## Minimum direct gaps of crystals of three elements

The table below lists the minimum direct gaps of 9 crystals of three elements, calculated with vdW-DF in SIESTA. Structural relaxation was done separately with PBEsol, and the relaxed structures were used as input. The column with the mean atomic mass is derived from the formula, not from the calculated results.

```
crystal   structure  mean atomic mass (u)  minimum direct gap (eV)
Mg3CdF8        Cmmm                  28.1                    5.554
LiNbO3       P2_1/c                  29.6                    3.401
ZnGeO3          R-3                  37.2                    2.826
Al3GaS6          Cm                  34.3                    1.893
VInO4        I4_1/a                  38.3                    1.718
Rb2PdCl6      Fm-3m                  54.5                    1.136
AlGaSe3          Cm                  66.7                    1.132
Mg4Sb2O      I4/mmm                  51.0                    0.920
Sc3Ga2N5     I4/mmm                  34.4                    0.334
```

Of all entries, Mg3CdF8 has the largest minimum direct gap, at 5.554 eV, while Sc3Ga2N5 has the smallest minimum direct gap, at 0.334 eV. Where a crystal has a larger minimum direct gap than another, its mean atomic mass is in most cases lower.

An exception is found for Rb2PdCl6 and Sc3Ga2N5: Rb2PdCl6 has the larger minimum direct gap of the two (1.136 eV against 0.334 eV), yet its mean atomic mass is higher (54.5 u against 34.4 u). Averaged over the 3 crystals that contain gallium, the minimum direct gap comes to 1.120 eV, while the other crystals give a mean of 2.592 eV.